## Crystals that contain magnesium and their calculated elastic constant C13, transverse speed of sound, formation energy and longitudinal speed of sound

Below are the elastic constant C13, transverse speed of sound, formation energy and longitudinal speed of sound of 9 crystals that contain magnesium. All values were calculated at the PBE level with the unnamed plane-wave code.

```
crystal             C13 (GPa)  transverse speed of sound (km/s)  formation energy (eV/atom)  longitudinal speed of sound (km/s)
MgTiO3 (R-3)            80.22                              4.70                       -2.95                                 8.5
MgSnO3 (R-3)            72.95                              3.68                       -2.06                                 6.6
MgZnO2 (P-4m2)         106.64                              3.26                       -2.01                                 6.6
MgSiN2 (P3m1)           63.34                              5.20                       -0.80                                 9.2
MgPb2Te2Se (P-3m1)      32.11                              1.82                       -0.59                                 3.3
MgGeN2 (P3m1)           58.95                              4.07                       -0.34                                 7.2
Mg3ZnIn2 (P-62m)        29.97                              1.56                       -0.04                                 3.5
Ca3Mg2 (P4/mbm)         20.90                              2.34                       -0.03                                 4.6
Mg6Si2B (P-62m)         37.58                              4.35                        0.04                                 7.3
```

Of the crystals listed, Mg6Si2B has the highest formation energy, at 0.04 eV/atom, while MgTiO3 has the lowest, at -2.95 eV/atom. Crystals with a higher formation energy tend to have a lower elastic constant C13, although the trend is not strict.

This does not hold for Mg6Si2B and Mg3ZnIn2. Although the formation energy of Mg6Si2B is higher (0.04 eV/atom compared with -0.04 eV/atom), its elastic constant C13 is higher (37.58 GPa compared with 29.97 GPa). Averaged over the 3 crystals that contain oxygen, the formation energy is -2.34 eV/atom. For the rest of the table the mean is -0.29 eV/atom.